## Shear modulus, mean nearest-neighbour distance, bulk modulus and lattice parameter c of crystals of space group C2/c that contain nitrogen

The table covers 8 crystals of space group C2/c that contain nitrogen. Each row gives shear modulus, mean nearest-neighbour distance, bulk modulus and lattice parameter c as calculated with PET-MAD-S 1.6, using UPET 0.3.1.

| crystal | shear modulus (GPa) | mean nearest-neighbour distance (Å) | bulk modulus (GPa) | c (Å) |
|---|---|---|---|---|
| CsReN2F2 | 12 | 2.00 | 29.4 | 6.738 |
| RbReN2F2 | 17 | 1.97 | 36.6 | 6.360 |
| ScInN2 | 118 | 2.25 | 193.2 | 5.601 |
| Lu3InN4 | 125 | 2.34 | 166.0 | 5.769 |
| Hf3NbN4 | 129 | 2.22 | 231.2 | 5.485 |
| YScAlN3 | 129 | 2.13 | 180.8 | 5.557 |
| ScAlGaN3 | 157 | 2.07 | 229.4 | 5.188 |
| HfTi2CN2 | 159 | 2.15 | 237.5 | 5.357 |

I see a tendency for the shear modulus to be lower in crystals whose lattice parameter c is larger. Lu3InN4 and ScInN2 go against this: Lu3InN4 has the larger lattice parameter c (5.769 Å against 5.601 Å), yet its shear modulus is higher, 125 GPa against 118 GPa. ScAlGaN3 has the smallest lattice parameter c, 5.188 Å, and CsReN2F2 the largest, 6.738 Å.